Here are 7 crystals of space group P4/mmm that contain molybdenum, each with its formation energy, density and mean nearest-neighbour distance as calculated by r2SCAN. The calculations were run in the unnamed code.

| crystal | formation energy (eV/atom) | density (g/cm³) | mean nearest-neighbour distance (Å) |
|---|---|---|---|
| AlMo3 | 0.0031 | 8.477 | 2.72 |
| Ti3Cu2Mo | -0.0927 | 6.852 | 2.66 |
| V5Mo3 | -0.1058 | 8.028 | 2.62 |
| TiNbAl5Mo | -0.3162 | 4.899 | 2.77 |
| HfMoN2 | -1.0337 | 11.539 | 2.21 |
| ZrMoN2 | -1.0352 | 8.068 | 2.22 |
| TiMoN2 | -1.0486 | 7.288 | 2.14 |

There is a general tendency in the table for a higher formation energy to go along with a larger mean nearest-neighbour distance. The tendency does not hold everywhere. Compared with TiNbAl5Mo, Ti3Cu2Mo has a higher formation energy (-0.0927 eV/atom against -0.3162 eV/atom) but a smaller mean nearest-neighbour distance (2.66 Å against 2.77 Å). Going down a group of the periodic table for one element, as in TiMoN2 2.14 Å, ZrMoN2 2.22 Å, HfMoN2 2.21 Å, the mean nearest-neighbour distance changes without a uniform trend.